The following table gives calculated values for the elastic constant C44, lattice parameter a, Debye temperature and formation energy of 13 crystals of the Cu3Au type. The calculations were carried out in VASP 6.6.1 with PBEsol.

```
crystal  C44 (GPa)   a (Å)  elastic Debye temperature (K)  formation energy (eV/atom)
Ni3Ru       152.26  3.5456                          485.1                      0.1525
Fe3Ge       117.18  3.5838                          430.9                     -0.1342
HfAl3        78.28  4.0558                          423.0                     -0.3821
ZrCo3       105.29  3.6841                          422.0                     -0.1714
Mg3Ni        56.04  4.1015                          404.8                      0.0275
AlCu3        96.22  3.6365                          389.4                     -0.1908
MnZn3        81.67  3.7361                          384.6                     -0.0159
ThRh3        96.59  4.0701                          331.4                     -0.6803
Fe3Sb        73.90  3.7622                          317.4                      0.1250
NaGe3        20.47  4.2282                          236.0                      0.1022
Cd3Ni        46.74  4.0949                          232.9                      0.0698
ThSn3        47.21  4.6909                          217.6                     -0.5205
AgAu3        43.82  4.0700                          174.8                     -0.0512
```

Among these crystals, the Debye temperature is highest for Ni3Ru and lowest for AgAu3, with values of 485.1 K and 174.8 K respectively. The table suggests a connection between Debye temperature and elastic constant C44. Crystals with a higher Debye temperature usually show a higher elastic constant C44 as well. Not every crystal fits this picture. For HfAl3 the Debye temperature is 423.0 K, which is higher than the 331.4 K of ThRh3, but for ThRh3 the elastic constant C44 is 96.59 GPa, and that of HfAl3, 78.28 GPa, is lower.